For each of 9 films with (11-20) faces that contain phosphorus, the band gap, mean nearest-neighbour distance and surface energy were calculated with LDA using GPAW and are given in the table below.

| crystal | crystal structure | film | band gap (eV) | mean nearest-neighbour distance (Å) | surface energy (J/m²) |
|---|---|---|---|---|---|
| MoP(11-20) | WC type | 9.6 Å | 0.000 | 2.391 | 2.9 |
| BP(11-20) | wurtzite | 7.9 Å | 0.970 | 1.891 | 2.0 |
| AlP(11-20) | NiAs type | 10.7 Å | 0.000 | 2.424 | 1.1 |
| Al2GaAsP2(11-20) | P3m1 | 5.9 Å | 0.343 | 2.349 | 1.0 |
| Ga2AsP(11-20) | R3m | 5.9 Å | 0.189 | 2.363 | 0.9 |
| BaCuP(11-20) | P6_3/mmc | 6.1 Å | 0.380 | 2.529 | 0.9 |
| GaP(11-20) | wurtzite | 3.8 Å | 1.882 | 2.285 | 0.8 |
| AlInAsP(11-20) | R3m | 10.1 Å | 0.818 | 2.415 | 0.7 |
| Al2PN(11-20) | P3m1 | 3.4 Å | 2.628 | 1.900 | 0.6 |

The surface energy and the band gap tend to move in opposite directions. Where the surface energy is higher, the band gap is mostly smaller. BP(11-20) departs from the tendency relative to Ga2AsP(11-20): a higher surface energy (2.0 J/m² against 0.9 J/m²) with a larger band gap (0.970 eV against 0.189 eV).